I ran SCAN calculations in VASP 6.6.1 for 11 crystals of space group R-3m, and the table below gives the volume per atom and band gap that came out of them.

| crystal | volume per atom (Å³) | band gap (eV) |
|---|---|---|
| BiSb3 | 31.61 | 0.000 |
| RbBiS2 | 28.72 | 1.547 |
| Ti2InFe4As | 12.50 | 0.412 |
| AlCuO2 | 9.84 | 2.252 |
| PtRh | 14.16 | 0.000 |
| Hf2InFe4As | 13.61 | 0.491 |
| LaIr3 | 17.89 | 0.000 |
| RbBiSe2 | 32.13 | 1.256 |
| LiLaO2 | 17.70 | 3.529 |
| CoNi6Pt | 11.17 | 0.000 |
| RbBiO2 | 18.52 | 0.935 |

Sorting the table by volume per atom does not bring the band gap into any recognisable order.